**Elemental crystals: calculated density of states near the Fermi level and Fermi velocity**

Using r2SCAN calculations run in VASP, the density of states near the Fermi level and Fermi velocity were determined for 9 elemental crystals. The results are shown below. The crystal structures were not relaxed with the method used for the properties but, in a preceding step, with LDA.

| crystal | DOS within 0.2 eV of the Fermi level (states/eV per atom) | mean Fermi velocity (×10⁵ m/s) |
|---|---|---|
| Tm (hcp) | 2.2 | 1.141 |
| Dy (hcp) | 2.7 | 1.437 |
| Nb (bcc) | 1.4 | 6.170 |
| Fe (hcp) | 1.1 | 3.981 |
| Ti (hcp) | 0.8 | 3.169 |
| Au (fcc) | 0.3 | 14.396 |
| Ni (fcc) | 1.2 | 3.579 |
| Fe (bcc) | 0.9 | 3.873 |
| Ag (fcc) | 0.2 | 15.131 |

Of the crystals listed, Ag has the highest Fermi velocity (15.131 ×10⁵ m/s), while the lowest Fermi velocity belongs to Tm (1.141 ×10⁵ m/s). Sorting the crystals by density of states near the Fermi level reveals a general tendency for the Fermi velocity to be lower where the density of states near the Fermi level is higher. A counterexample is provided by Nb, whose density of states near the Fermi level of 1.4 states/eV per atom is higher than the 0.8 states/eV per atom of Ti, while its Fermi velocity of 6.170 ×10⁵ m/s is higher than that of Ti, which is 3.169 ×10⁵ m/s.